# Degree of spin polarisation near the Fermi level and density of states near the Fermi level of crystals that contain oxygen

With SIESTA, the degree of spin polarisation near the Fermi level and density of states near the Fermi level were computed at the vdW-DF-C09 level for 8 crystals that contain oxygen, which are collected in the following table. Relaxed structures from PBE served as input for the calculations reported here.

```
crystal	structure	degree of spin polarisation (%)	DOS within 0.2 eV of the Fermi level (states/eV per atom)
LuScTi2O6	P-3m1	52	0.5
Sr2VSbO6	Pm	72	0.2
V2In2S3O3	C2	82	0.4
NbVO4	Cmmm	84	0.6
NaLaVO4	I4mm	86	0.5
HfV2O6	C222	91	0.3
Mg3CuO4	C2/m	97	0.4
Ba2InReO6	Fm-3m	99	0.4
```

Within this set of crystals, the degree of spin polarisation near the Fermi level cannot be inferred from the density of states near the Fermi level, since no clear connection between the two is present. At the upper end of the range of density of states near the Fermi level lies NbVO4 with 0.6 states/eV per atom. At the lower end lies Sr2VSbO6 with 0.2 states/eV per atom.